Calculated maximum zone-centre phonon frequency without LO shift, density and minimum optical phonon frequency of crystals that contain indium

We calculated the maximum zone-centre phonon frequency without LO shift, density and minimum optical phonon frequency of 10 crystals that contain indium with WC. The calculations were run in SIESTA. The results are in the table. The mean atomic mass is not a calculated result. It follows from the formula.

| crystal | structure | mean atomic mass (u) | max. phonon at Γ, no LO shift (cm⁻¹) | density (g/cm³) | min. optical phonon at Γ (cm⁻¹) |
|---|---|---|---|---|---|
| GaInAs2 | R3m | 83.6 | 249.5 | 5.3 | 47 |
| InAg3 | Cu3Au type | 109.6 | 166.8 | 10.0 | 102 |
| InAuSn2 | P-3m1 | 137.3 | 140.2 | 8.8 | 58 |
| Al2InCuO4 | P-6m2 | 37.0 | 792.8 | 5.6 | 54 |
| CaIn3 | Cu3Au type | 96.1 | 181.7 | 6.3 | 74 |
| In4Sb3P | P-4m2 | 106.9 | 275.5 | 5.5 | 34 |
| InCuNF | P3m1 | 52.8 | 570.7 | 5.8 | -49 |
| In2SbAs | P-4m2 | 106.6 | 202.5 | 5.5 | 34 |
| YIn2N3 | P-3m1 | 60.1 | 564.2 | 7.5 | 102 |
| YInN2 | R3m | 57.9 | 554.3 | 5.7 | 81 |

The highest density belongs to InAg3, with 10.0 g/cm³. The lowest density belongs to GaInAs2, with 5.3 g/cm³. There is a trend in the table. Crystals with a higher density tend to have a higher minimum optical phonon frequency. An exception is InCuNF. Its density is higher than that of GaInAs2, at 5.8 g/cm³ against 5.3 g/cm³. Its minimum optical phonon frequency is lower, though, at -49 cm⁻¹ against 47 cm⁻¹. The density of InCuNF (5.8 g/cm³) is close to that of YInN2 (5.7 g/cm³). The minimum optical phonon frequency is not close, though. It is -49 cm⁻¹ for InCuNF and 81 cm⁻¹ for YInN2. A negative value in this table marks an imaginary phonon frequency. If one appears, the structure is not stable in this form.